Using PBE in VASP 6.6.1, we obtained the volume per atom, formation energy and net spin moment per atom of 8 crystals of space group Im-3m. The table shows them.

| crystal | volume per atom (Å³) | formation energy (eV/atom) | net moment per atom (μB) |
|---|---|---|---|
| Cr4Ir7Sn6 | 17.84 | 0.071 | 0.82 |
| Cr4Ir7Ge6 | 15.33 | -0.154 | 0.80 |
| Cr4Ir7Si6 | 14.36 | -0.410 | 0.73 |
| La4Co12Ge | 16.43 | 0.033 | 0.72 |
| Y3Ga2Co6 | 15.94 | -0.320 | 0.43 |
| La4Ni6RhSb6 | 20.63 | -0.611 | 0.00 |
| Sc4Al6Ni6Ru | 14.90 | -0.603 | 0.00 |
| Lu4Ga12Co | 17.99 | -0.502 | 0.00 |

Consider Cr4Ir7Si6 0.73 μB, Cr4Ir7Ge6 0.80 μB, Cr4Ir7Sn6 0.82 μB. Here one element is replaced by the next one down its group. Each step raises the net spin moment per atom. The net spin moment per atom largely follows the formation energy. Crystals with a higher formation energy mostly show a larger net spin moment per atom. An exception is La4Co12Ge. Its formation energy of 0.033 eV/atom is higher than the -0.154 eV/atom of Cr4Ir7Ge6. Its net spin moment per atom of 0.72 μB is smaller than the 0.80 μB of Cr4Ir7Ge6.

Measured volumes are usually slightly smaller than those from PBE. Densities from PBE are therefore slightly low.